For 6 crystals of space group P6_3/mmc that contain oxygen we calculated the lattice parameter a, band gap and density with vdW-DF-cx, running SIESTA, and the results are summarised below. Note on the columns: the mean atomic mass is taken from the formula, not calculated.

```
crystal,a (Å),band gap (eV),density (g/cm³),mean atomic mass (u)
GaInO2,3.0158,0.0,6.91,54.14
InCuO2,3.3350,0.2,6.22,52.59
GaAgO2,3.0092,0.6,7.11,52.40
GaCuO2,2.9880,0.9,6.16,41.32
LiNbO2,2.9054,1.7,5.71,32.96
ScAgO2,3.1941,2.1,5.60,46.21
```

InCuO2 has the largest lattice parameter a in the table (3.3350 Å), and LiNbO2 the smallest lattice parameter a (2.9054 Å). On the whole, the mean atomic mass is higher where the lattice parameter a is larger. The tendency does not hold for InCuO2 against GaInO2: the lattice parameter a is larger for InCuO2 (3.3350 Å against 3.0158 Å), whereas its mean atomic mass is lower (52.59 u against 54.14 u). Of the crystals listed, 3 contain gallium. Their mean lattice parameter a is 3.0043 Å, compared with 3.1448 Å for the rest.